Listed: maximum gap near the Fermi level and substitution energy of 6 point defects in crystals that contain scandium, computed with r2SCAN in VASP 6.6.1.

| crystal | crystal structure | defect | max. gap near the Fermi level (eV) | substitution energy (eV) |
|---|---|---|---|---|
| CaSc2O4 | Cmcm | Cd-doped, cell of 42 atoms | 3.4 | 4.4 |
| LuScTa2O8 | P2 | Mo-doped, cell of 24 atoms | 2.2 | 4.0 |
| YScAl2N4 | P2/m | Mg-doped, cell of 32 atoms | 1.3 | 3.1 |
| Sc2Ga2InN5 | R3m | Cd-doped, cell of 40 atoms | 2.0 | 2.9 |
| Sc2GaIn2N5 | Cm | S-doped, cell of 30 atoms | 1.9 | 1.7 |
| YScInN3 | Imm2 | Ti-doped, cell of 54 atoms | 1.5 | −3.1 |

Where the maximum gap near the Fermi level is larger, the substitution energy is usually higher as well. Compare S-doped Sc2GaIn2N5 (maximum gap near the Fermi level 1.9 eV, substitution energy 1.7 eV) with Mg-doped YScAl2N4 (maximum gap near the Fermi level 1.3 eV, substitution energy 3.1 eV). S-doped Sc2GaIn2N5 has the larger maximum gap near the Fermi level, yet the lower substitution energy. Cd-doped CaSc2O4 has the largest maximum gap near the Fermi level in the table, at 3.4 eV. Mg-doped YScAl2N4 has the smallest, at 1.3 eV.